Minimum direct gaps in a set of crystals that contain titanium

We used FLEUR with PBEsol to calculate the minimum direct gaps of 12 crystals that contain titanium. The table shows what came out. Before these calculations, the crystal structures had been relaxed with r2SCAN. Unlike the other columns, the mean atomic mass is taken from the formula and not from the calculations.

| crystal | minimum direct gap (eV) | mean atomic mass (u) |
|---|---|---|
| TiPtGe (half-Heusler) | 1.766 | 105.19 |
| TiRhAs (half-Heusler) | 1.633 | 75.23 |
| Hf2TiO6 (Immm) | 1.618 | 55.65 |
| HfTiO4 (Pmmm) | 1.919 | 48.39 |
| Ba2TiSiO6 (Fm-3m) | 2.274 | 44.66 |
| CdTiO3 (R3c) | 2.480 | 41.65 |
| Sr2ZrTiO6 (P4/mmm) | 2.108 | 41.03 |
| TiRuO3 (R3c) | 0.461 | 39.39 |
| Ca2TiSnO6 (Fm-3m) | 3.192 | 34.27 |
| TiZnO3 (R-3) | 3.086 | 32.25 |
| Ti2SiGeO8 (Imm2) | 1.400 | 27.04 |
| TiSiC2 (P3m1) | 1.022 | 24.99 |

The largest minimum direct gap we found belongs to Ca2TiSnO6, at 3.192 eV. The smallest belongs to TiRuO3, at 0.461 eV. Comparing the mean atomic mass with the minimum direct gap does not show a clear pattern for these crystals.